The table lists net spin moment per atom, degree of spin polarisation near the Fermi level and density for 6 crystals that contain lead. All values are calculated with rVV10 in the unnamed code.

```
crystal,net moment per atom (μB),degree of spin polarisation (%),density (g/cm³)
V2Pb2Te5 (P-3m1),0.46,91.32,7.0
Mn2Pb2Te5 (P-3m1),0.91,69.07,7.1
Cr2Pb2Te5 (P-3m1),0.69,62.60,7.2
TiRuPb2O6 (P4/mmm),0.10,20.57,8.6
CoHgPb2O4 (P4/mmm),0.20,50.11,9.0
TaFePb2O6 (Pmm2),0.40,53.81,9.3
```

The highest degree of spin polarisation near the Fermi level belongs to V2Pb2Te5 at 91.32 %, the lowest degree of spin polarisation near the Fermi level to TiRuPb2O6 at 20.57 %. Where net spin moment per atom is larger, degree of spin polarisation near the Fermi level is mostly higher as well.

For Mn2Pb2Te5 the net spin moment per atom is larger than for V2Pb2Te5 (0.91 μB, 0.46 μB), but the degree of spin polarisation near the Fermi level is lower (69.07 %, 91.32 %). For the 3 crystals that contain tellurium, the mean degree of spin polarisation near the Fermi level is 74.33 %, compared with 41.50 % for the rest.